This table holds calculated band gaps for 11 crystals that contain magnesium. The calculations used PBEsol and were run in Quantum ESPRESSO. I took the structures from an earlier relaxation with PBE. Mean atomic masses are taken from the formulas and are not calculated results.

```
crystal      structure  mean atomic mass (u)  band gap (eV)
SrMgH4          Cmc2_1                  19.3           2.51
MgO           P6_3/mmc                  20.2           3.19
Mg3NiO4          Pm-3m                  24.5           0.00
MgZn           WC type                  44.8           0.00
Mg6SiSn2          Immm                  45.7           0.00
MgCdSn2O6           R3                  47.0           1.54
MgCdS2            R-3m                  50.2           1.26
Mg5Te4S            R3m                  66.4           1.74
LaMg         CsCl type                  81.6           0.00
Mg3SnPb2Se6       C2/m                  90.0           0.57
Mg3Cd5Te8         Amm2                 103.5           1.05
```

Across the table, the band gap and the mean atomic mass vary without a clear pattern between them.